Crystals that contain tantalum and their calculated mean nearest-neighbour distance and minimum direct gap

Listed here are 8 crystals that contain tantalum with their mean nearest-neighbour distance and minimum direct gap, calculated at the PBE level using Quantum ESPRESSO 7.5.

```
crystal           mean nearest-neighbour distance (Å)  minimum direct gap (eV)
Ba2ScTaS6 (R-3)                                  2.60                     0.80
TaNbTl6O8 (Amm2)                                 2.21                     1.17
LiTa2AgO6 (Cmmm)                                 2.09                     1.71
ScTaN2F2 (P-4m2)                                 2.02                     2.71
TaGaO4 (Pmc2_1)                                  1.95                     2.98
Ta2O5 (Pbam)                                     1.87                     2.99
TaNbV2O10 (Amm2)                                 1.78                     1.65
Na3TaH6O7 (R3)                                   1.47                     4.69
```

A larger minimum direct gap usually goes with a smaller mean nearest-neighbour distance in this table. The tendency does not hold for ScTaN2F2 and TaNbV2O10. The minimum direct gap is 2.71 eV for ScTaN2F2 and 1.65 eV for TaNbV2O10, so it is larger for ScTaN2F2, whereas the mean nearest-neighbour distance of ScTaN2F2 (2.02 Å) is larger than that of TaNbV2O10 (1.78 Å).